**Table of minimum direct gap and mean nearest-neighbour distance for films that contain oxygen**

The table lists the minimum direct gap and mean nearest-neighbour distance of 12 films that contain oxygen, as calculated with PBE in VASP 6.6.1.

```
crystal         crystal structure    film  minimum direct gap (eV)  mean nearest-neighbour distance (Å)
Sr2ZrTiO6(100)               I4/m   5.7 Å                    3.544                                 2.03
SiO2(0001)                 P3_121   7.3 Å                    3.536                                 1.59
TiO2(010)                    Pbcn   8.4 Å                    2.611                                 1.85
Li2AlGaO4(010)               C2/m   7.2 Å                    2.566                                 1.91
HfTiO4(100)                  C2/m  10.2 Å                    2.531                                 1.95
HfO2(001)                  rutile   4.9 Å                    2.527                                 2.00
TiSnPb2O6(010)               Amm2   8.0 Å                    2.333                                 2.02
AlInO3(10-10)            P6_3/mmc  11.4 Å                    1.313                                 1.93
Mg3Zn2O5(001)                Immm  15.1 Å                    1.266                                 2.09
Cd2Sn3O8(110)                C2/m  10.9 Å                    0.975                                 2.08
CdO(110)              zinc blende   9.1 Å                    0.567                                 2.18
CuBiSeO(100)               P4/nmm   7.9 Å                    0.517                                 2.29
```

In most cases, the mean nearest-neighbour distance is smaller where the minimum direct gap is larger. The tendency is not followed by Sr2ZrTiO6(100) and AlInO3(10-10). Although the minimum direct gap of Sr2ZrTiO6(100) is larger (3.544 eV against 1.313 eV), its mean nearest-neighbour distance is larger than that of AlInO3(10-10) (2.03 Å against 1.93 Å). The largest mean nearest-neighbour distance in the table is found for CuBiSeO(100) (2.29 Å), the smallest for SiO2(0001) (1.59 Å).